**Calculated lattice parameter a, c-axis phonon-limited resistivity at 300 K and elastic constant C12 for crystals of space group I4mm that contain germanium**

The table below covers 11 crystals of space group I4mm that contain germanium and gives the lattice parameter a, c-axis phonon-limited resistivity at 300 K and elastic constant C12 of each. PBEsol calculations in the unnamed code supply every value.

```
crystal    a (Å)  c-axis phonon-limited resistivity at 300 K (μΩ cm)  C12 (GPa)
VSiGe      3.177                                               14.53      146.1
BaAuSi2Ge  4.526                                               74.15       71.0
TiWGe      3.296                                               30.45      146.7
SrRhGe3    4.425                                               21.20       54.8
WSiGe      3.254                                               11.13      134.4
BaIn2AuGe  4.662                                               50.45       44.5
BaAl2AuGe  4.428                                               69.56       51.9
SrPdGe3    4.463                                               29.04       58.1
MoSiGe     3.243                                               14.28      112.1
SrMg2InGe  4.532                                               32.27       27.2
SrNiGe3    4.330                                               24.83       60.0
```

The elastic constant C12 ranges from 27.2 GPa for SrMg2InGe to 146.7 GPa for TiWGe. Crystals with a higher elastic constant C12 mostly have a smaller lattice parameter a.

The tendency does not hold for BaAuSi2Ge and SrRhGe3. Although BaAuSi2Ge has a higher elastic constant C12 (71.0 GPa, against 54.8 GPa for SrRhGe3), its lattice parameter a of 4.526 Å is larger than the 4.425 Å of SrRhGe3. Averaged over the 4 crystals that contain silicon, the elastic constant C12 comes to 115.9 GPa. The other crystals give a mean of 63.3 GPa.